Crystals of space group R-3m and their volume per atom and density

The table below lists the volume per atom and density of 13 crystals of space group R-3m, calculated with MACE-MPA-0 in MACE 0.3.16.

```
crystal,volume per atom (Å³),density (g/cm³)
ZrNbO4,11.0,6.245
ZnSiN2,8.9,5.661
PdGeO2,12.5,7.030
Mg5Cd2O7,10.7,5.058
TaAl,17.2,10.059
Ga3In2N5,11.0,7.695
Co2NiRh,12.1,9.575
BaPbO2,24.6,6.354
Ti2C,13.2,4.532
Ta4C3,12.3,14.649
NaLi7O4,13.7,1.365
Ni4Pd,12.0,9.458
NaCoO2,10.0,4.723
```

There is no clear tendency between volume per atom and density among these crystals. The density of a crystal equals its mean atomic mass over its volume per atom. If these are in u and Å³, a factor of 1.6605 converts the ratio to g/cm³. Start with the extremes: the volume per atom is largest for BaPbO2, at 24.6 Å³, and smallest for ZnSiN2, at 8.9 Å³. With 12.5 Å³ and 12.3 Å³, PdGeO2 and Ta4C3 are close in volume per atom, yet their density is quite different, 7.030 g/cm³ and 14.649 g/cm³.